This table gives calculated values of volume per atom and density for 7 crystals of three elements. The calculations were done with HSE12s+SOC in the unnamed code.

| crystal | structure | volume per atom (Å³) | density (g/cm³) |
|---|---|---|---|
| In4AuPd | P4/mmm | 22.571 | 9.351 |
| In4NiPd | P4/mmm | 20.565 | 8.403 |
| Ti2AlRu3 | P4/mmm | 13.782 | 8.553 |
| NbBiO4 | P2/c | 13.017 | 7.779 |
| MgV2O6 | C2/m | 12.997 | 3.154 |
| NbTlO4 | P2/c | 12.475 | 8.015 |
| NbInO4 | P2/c | 11.840 | 6.352 |

As a rule, crystals with a larger volume per atom also have a higher density, though there are exceptions. Compared with Ti2AlRu3, In4NiPd has the larger volume per atom (20.565 Å³ against 13.782 Å³), yet its density of 8.403 g/cm³ is lower than the 8.553 g/cm³ of Ti2AlRu3.

We can work out the density from two numbers: the mean atomic mass and the volume per atom. Dividing the first by the second, with u and Å³ as units, and then multiplying by 1.6605 gives g/cm³. The volume per atom of NbBiO4 is 13.017 Å³, very close to the 12.997 Å³ of MgV2O6. Their density, on the other hand, is quite different, at 7.779 g/cm³ and 3.154 g/cm³. Averaged over the 4 crystals that contain oxygen, the volume per atom is 12.582 Å³, compared with 18.973 Å³ for the remaining crystals.